### Results for crystals that contain germanium: mean nearest-neighbour distance and minimum optical phonon frequency

The 9 crystals that contain germanium in the table below were calculated with SevenNet-0 in SevenNet, and for each we give the mean nearest-neighbour distance and minimum optical phonon frequency.

| crystal | structure | mean nearest-neighbour distance (Å) | min. optical phonon at Γ (cm⁻¹) |
|---|---|---|---|
| Si3GeO8 | C2/m | 1.7879 | 227.4 |
| Si3Ge | Pmn2_1 | 2.3836 | 98.0 |
| Ni3Si2Ge | Pm | 2.3462 | 91.5 |
| FeCo2Ge | Heusler | 2.4827 | 71.8 |
| W2Si3Ge | C2/m | 2.6319 | 66.0 |
| Mo2SiGe | Heusler | 2.6809 | -68.1 |
| MgGe2SnN4 | Cm | 1.9375 | -95.5 |
| ZrHfGe2O8 | P-4m2 | 1.9709 | -140.2 |
| Co4GeP | P-6m2 | 2.3299 | -158.1 |

We find no clear relation between the minimum optical phonon frequency and the mean nearest-neighbour distance in this table. Si3GeO8 has the highest minimum optical phonon frequency in the table, at 227.4 cm⁻¹, and Co4GeP has the lowest minimum optical phonon frequency, at -158.1 cm⁻¹. The 5 crystals that contain silicon have a mean minimum optical phonon frequency of 83.0 cm⁻¹, compared with -80.5 cm⁻¹ for the rest. A negative number among the phonon frequencies in the table marks an imaginary frequency, and thus a structure that is not stable in this form.